# Comparison of films with (11-20) faces by calculated ionisation energy, mean nearest-neighbour distance and band gap

Calculations with r2SCAN in the unnamed code were carried out for 7 films with (11-20) faces. The resulting ionisation energy, mean nearest-neighbour distance and band gap are summarized in the table.

| crystal | crystal structure | film | ionisation energy (eV) | mean nearest-neighbour distance (Å) | band gap (eV) |
|---|---|---|---|---|---|
| Ga2In2AsN3(11-20) | R3m | 7.1 Å | 5.122 | 2.0106 | 0.60 |
| AlInSbAs(11-20) | P3m1 | 8.6 Å | 5.307 | 2.5371 | 1.50 |
| Ga4InP5(11-20) | R3m | 5.9 Å | 5.607 | 2.3544 | 0.75 |
| Mg2ZnCdO4(11-20) | P3m1 | 6.7 Å | 5.784 | 1.9371 | 2.04 |
| In4AsP3(11-20) | R3m | 8.4 Å | 5.375 | 2.5426 | 1.50 |
| AmRbO2F2(11-20) | R-3m | 8.5 Å | 3.913 | 2.1670 | 0.67 |
| Zn3HgS4(11-20) | P3m1 | 3.9 Å | 6.263 | 2.2708 | 2.70 |

In most cases, the ionisation energy is higher where the band gap is larger. The tendency does not hold for AlInSbAs(11-20) and Ga4InP5(11-20). With a band gap of 1.50 eV, AlInSbAs(11-20) exceeds Ga4InP5(11-20) (0.75 eV), but its ionisation energy, 5.307 eV, is lower than that of Ga4InP5(11-20), 5.607 eV. Values of the ionisation energy range from 3.913 eV for AmRbO2F2(11-20) to 6.263 eV for Zn3HgS4(11-20).